## Calculated outward shift of the neighbours, density of states near the Fermi level and maximum shift of a host atom for a set of point defects in crystals that contain titanium

The table lists 10 point defects in crystals that contain titanium. For each, the outward shift of the neighbours, density of states near the Fermi level and maximum shift of a host atom come from PBE+D3(BJ) calculations run in VASP 6.6.1.

```
crystal     crystal structure                                       defect  mean outward shift of neighbours (Å)  DOS within 0.4 eV of the Fermi level (states/eV per atom)  max. shift of a host atom (Å)
TiMoS4                  P-6m2          Mo-on-Ti antisite, cell of 24 atoms                                -0.011                                                      0.340                           0.02
TiSnSe4                 P-3m1          Sn-on-Ti antisite, cell of 24 atoms                                 0.122                                                      0.271                           0.13
TiPtSe4                 P-3m1                 Ti vacancy, cell of 23 atoms                                -0.025                                                      0.386                           0.08
TiTaTe4                 P-3m1  Te vacancy (next to 3 Ta), cell of 23 atoms                                -0.317                                                      0.594                           0.41
TiWTe2S2                P-6m2          Ti-on-Te antisite, cell of 24 atoms                                -0.097                                                      0.510                           0.24
Ti3TaSe8                P-3m1   Ti vacancy (site 1 of 2), cell of 35 atoms                                -0.089                                                      0.498                           0.13
TiPt3Se7S                  Pm   Se vacancy (site 1 of 7), cell of 23 atoms                                 0.012                                                      0.300                           0.06
TiMoSe3S                 P3m1   Se vacancy (site 5 of 6), cell of 35 atoms                                 0.019                                                      0.355                           0.09
HfTiSe4                 P-3m1          Ti-on-Hf antisite, cell of 24 atoms                                -0.070                                                      0.261                           0.07
TiPt2Se4S2               P3m1                 Ti vacancy, cell of 35 atoms                                 0.043                                                      0.290                           0.22
```

There is a tendency for the outward shift of the neighbours to be smaller in crystals whose density of states near the Fermi level is higher. The Se vacancy in TiMoSe3S and the Ti-on-Hf antisite in HfTiSe4 go against this. The density of states near the Fermi level of the Se vacancy in TiMoSe3S is higher (0.355 states/eV per atom against 0.261 states/eV per atom), but its outward shift of the neighbours is larger (0.019 Å against -0.070 Å). Of the crystals, 7 contain selenium. Their mean density of states near the Fermi level is 0.337 states/eV per atom, that of the others 0.481 states/eV per atom. The density of states near the Fermi level is highest for the Te vacancy in TiTaTe4 (0.594 states/eV per atom) and lowest for the Ti-on-Hf antisite in HfTiSe4 (0.261 states/eV per atom).